Below are calculated values of elastic constant C12, elastic constant C11, elastic constant C44 and minimum optical phonon frequency for 14 crystals that contain molybdenum. The calculations used r2SCAN+rVV10 in the unnamed plane-wave code.

<table>
<tr><th>crystal</th><th>structure</th><th>C12 (GPa)</th><th>C11 (GPa)</th><th>C44 (GPa)</th><th>min. optical phonon at Γ (cm⁻¹)</th></tr>
<tr><td>AlOs2Mo</td><td>Heusler</td><td>235</td><td>440.27</td><td>155.2</td><td>182</td></tr>
<tr><td>AlRu2Mo</td><td>Heusler</td><td>218</td><td>366.58</td><td>124.9</td><td>153</td></tr>
<tr><td>WMoTe4</td><td>P-6m2</td><td>30</td><td>134.06</td><td>18.6</td><td>23</td></tr>
<tr><td>MoTeSe</td><td>P6_3mc</td><td>37</td><td>154.92</td><td>17.4</td><td>25</td></tr>
<tr><td>Mo4Te3Se4S</td><td>P3m1</td><td>39</td><td>165.37</td><td>15.9</td><td>16</td></tr>
<tr><td>W3MoS8</td><td>P-6m2</td><td>60</td><td>250.24</td><td>15.9</td><td>18</td></tr>
<tr><td>WMoSe4</td><td>P-6m2</td><td>44</td><td>194.24</td><td>15.7</td><td>23</td></tr>
<tr><td>WMoS4</td><td>P-6m2</td><td>60</td><td>244.18</td><td>15.7</td><td>28</td></tr>
<tr><td>MoTeS</td><td>R3m</td><td>43</td><td>174.85</td><td>15.6</td><td>165</td></tr>
<tr><td>CrMoS4</td><td>P-6m2</td><td>59</td><td>224.99</td><td>15.3</td><td>33</td></tr>
<tr><td>W3MoO8</td><td>P-6m2</td><td>193</td><td>558.78</td><td>13.8</td><td>17</td></tr>
<tr><td>WMoO4</td><td>P-6m2</td><td>192</td><td>544.50</td><td>13.7</td><td>28</td></tr>
<tr><td>Mo3Te5Se</td><td>R3</td><td>30</td><td>132.31</td><td>11.3</td><td>97</td></tr>
<tr><td>ZrMoS4</td><td>P-6m2</td><td>70</td><td>168.63</td><td>8.2</td><td>25</td></tr>
</table>

In this set, the elastic constant C12 does not follow the minimum optical phonon frequency in any clear way. Of all entries, AlOs2Mo shows the highest minimum optical phonon frequency (182 cm⁻¹). The lowest minimum optical phonon frequency belongs to Mo4Te3Se4S (16 cm⁻¹). The 6 crystals that contain tungsten have a mean minimum optical phonon frequency of 23 cm⁻¹. The others have a mean of 87 cm⁻¹.